You'll find 8 crystals that contain silver listed below together with their minimum direct gap, mean nearest-neighbour distance, density and formation energy, each calculated with SG4 using VASP.

```
crystal               minimum direct gap (eV)  mean nearest-neighbour distance (Å)  density (g/cm³)  formation energy (eV/atom)
AlAgS2 (P-4m2)                            1.5                               2.3273            4.018                      -0.648
AlAgSeS (I2_12_12_1)                      1.5                               2.3554            4.607                      -0.599
AlAgSe2 (P-4m2)                           0.7                               2.4605            5.068                      -0.493
Al2CuAgTe4 (I-4)                          1.1                               2.5991            5.415                      -0.236
Zn2GaAgTe4 (I-42m)                        0.8                               2.6403            5.907                      -0.270
LiAl2AgTe4 (I-4)                          1.8                               2.6495            4.783                      -0.419
AlAgTe2 (P-4m2)                           0.6                               2.6669            5.435                      -0.214
NaAl2AgTe4 (I-4)                          1.5                               2.6846            4.560                      -0.372
```

In most cases a higher density goes with a higher formation energy, although there are exceptions. Take AlAgSe2 and NaAl2AgTe4, which do not fit: the density of AlAgSe2 is higher (5.068 g/cm³, against 4.560 g/cm³ for NaAl2AgTe4), whilst its formation energy is lower (-0.493 eV/atom, against -0.372 eV/atom). Zn2GaAgTe4 has the highest density in the table, at 5.907 g/cm³, and AlAgS2 the lowest, at 4.018 g/cm³. The density hardly differs between AlAgSeS (4.607 g/cm³) and NaAl2AgTe4 (4.560 g/cm³), whereas the formation energy does: -0.599 eV/atom for AlAgSeS, -0.372 eV/atom for NaAl2AgTe4.